The table below lists the density, formation energy and mean nearest-neighbour distance of 9 crystals of space group P4/mmm, calculated with PBEsol in GPAW 26.7.0. The mean atomic mass comes straight from the formula. It is not an output of the calculations.

```
crystal    mean atomic mass (u)  density (g/cm³)  formation energy (eV/atom)  mean nearest-neighbour distance (Å)
K2PtBr4                      85            4.248                      −1.243                               2.7060
Al3Ru                        46            5.369                      −0.314                               2.6379
TaNiSi2                      74            9.301                      −0.334                               2.6160
MnFe6Pt                      73           10.253                       0.029                               2.4679
Hf5Nb3C8                     79           11.164                      −0.860                               2.2444
ZrNbN2                       53            7.961                      −1.569                               2.2273
SrHf2PbO6                    75            8.883                      −2.949                               2.2260
Ba2HfTiO6                    60            7.319                      −3.286                               2.1770
Mg2HfTiO6                    37            5.011                      −2.569                               2.0742
```

Which crystal has the largest mean nearest-neighbour distance? It is K2PtBr4, at 2.7060 Å. The smallest belongs to Mg2HfTiO6, at 2.0742 Å. Now compare mean nearest-neighbour distance and formation energy. Crystals with a larger mean nearest-neighbour distance mostly have a higher formation energy as well. This is a tendency, not a strict rule. Not every pair follows the trend. For K2PtBr4 the mean nearest-neighbour distance is 2.7060 Å and the formation energy is −1.243 eV/atom. For MnFe6Pt they are 2.4679 Å and 0.029 eV/atom. So K2PtBr4 has the larger mean nearest-neighbour distance, but its formation energy is lower. The mean nearest-neighbour distance of ZrNbN2 is 2.2273 Å. That of SrHf2PbO6 is 2.2260 Å, almost the same. The formation energy values are −1.569 eV/atom and −2.949 eV/atom. These differ clearly.